The table collects the calculated density of states near the Fermi level and net spin moment per atom of 8 films that contain arsenic, obtained with r2SCAN as implemented in VASP. The calculations were carried out on structures that had already been relaxed with PBE.

```
crystal	crystal structure	film	DOS within 0.2 eV of the Fermi level (states/eV per atom)	net moment per atom (μB)
SrFe2As2(101)	I4/mmm	7.5 Å	0.50	1.004
Na2Fe2SnAs(100)	–	8 Å, Sn at the surface	0.50	0.876
NaFeAs(100)	–	8 Å, As at the surface	0.54	0.839
Mn2As(001)	P4/nmm	6.3 Å	0.56	2.217
LiFeAs(100)	P4/nmm	5.7 Å	0.57	0.891
YMnAs2(100)	P4/nmm	3.9 Å	0.63	0.906
MnNiAs(110)	half-Heusler	4.0 Å	0.66	1.522
CaCo2As2(101)	I4/mmm	7.5 Å	0.74	0.374
```

The density of states near the Fermi level and the net spin moment per atom do not appear to be related in any systematic way here. Averaged over the 4 crystals that contain iron, the density of states near the Fermi level is 0.53 states/eV per atom. For the other crystals, the average is 0.65 states/eV per atom.